## Calculated density of states near the Fermi level and Fermi velocity of crystals of two elements

This table collects calculated density of states near the Fermi level and Fermi velocity for 13 crystals of two elements. The calculations were carried out in VASP with r2SCAN. The geometries come from an earlier relaxation with LDA. The mean atomic mass in the table is not a calculated result, as it follows directly from the chemical formula.

```
crystal             mean atomic mass (u)  DOS within 0.2 eV of the Fermi level (states/eV per atom)  mean Fermi velocity (×10⁵ m/s)
PtIr (R-3m)                       193.65                                                      1.226                            5.19
ZnPt3 (Cu3Au type)                162.66                                                      0.784                            4.85
PbC (WC type)                     109.61                                                      0.511                            7.93
MnW3 (R-3m)                       151.61                                                      0.675                            4.61
CoPd (P-3m1)                       82.68                                                      0.710                            4.26
ReW3 (R-3m)                       184.43                                                      0.631                            7.07
CoRh (Pmmn)                        80.92                                                      0.890                            3.27
Ce3Sn (Cu3Au type)                134.77                                                      1.873                            2.15
Ce3Al (Cu3Au type)                111.84                                                      2.648                            1.45
Pd3Te (Fm-3m)                     111.72                                                      0.431                            7.14
InPd3 (Cu3Au type)                108.52                                                      0.698                            3.94
SmTe (NiAs type)                  138.98                                                      2.348                            0.51
Fe3Co (R-3m)                       56.62                                                      0.309                            6.29
```

Looking at the density of states near the Fermi level, the two ends of the range are Ce3Al at 2.648 states/eV per atom and Fe3Co at 0.309 states/eV per atom. There is a general tendency for the density of states near the Fermi level to be lower where the Fermi velocity is higher. PtIr goes against this. Its Fermi velocity is higher than that of InPd3 (5.19 ×10⁵ m/s against 3.94 ×10⁵ m/s), yet its density of states near the Fermi level is higher (1.226 states/eV per atom against 0.698 states/eV per atom).